## Results for hydrogen interstitials in crystals that contain carbon: defect formation energy and maximum shift of a host atom

Below are 7 hydrogen interstitials in crystals that contain carbon with their defect formation energy and maximum shift of a host atom, each calculated with PBE using the unnamed code.

```
crystal	crystal structure	defect	defect formation energy (eV)	max. shift of a host atom (Å)
GeC7	P-43m	H interstitial, cell of 65 atoms	2.18	0.47
HfTa3C4	R-3m	H interstitial, +3% biaxial strain in the (111) plane, cell of 33 atoms	1.41	0.19
Si5GeC4	Imm2	H interstitial, cell of 31 atoms	0.64	0.12
NbC	NiAs type	H interstitial, cell of 37 atoms	1.02	0.08
WMoC	I-4m2	H interstitial, cell of 31 atoms	0.05	0.04
Hf8C5	R-3m	H interstitial, cell of 27 atoms	-0.72	0.02
Ti3WCN	Imm2	H interstitial, cell of 31 atoms	-0.46	0.02
```

As a rule, the defect formation energy is higher where the maximum shift of a host atom is larger, with some exceptions. Compare the H interstitial in Si5GeC4 and the H interstitial in NbC. The maximum shift of a host atom is larger for the H interstitial in Si5GeC4 (0.12 Å against 0.08 Å), but the defect formation energy of the H interstitial in Si5GeC4 is lower (0.64 eV against 1.02 eV), contrary to the trend.

These are neutral defects, and the energies assume that atoms are exchanged with the pure elements.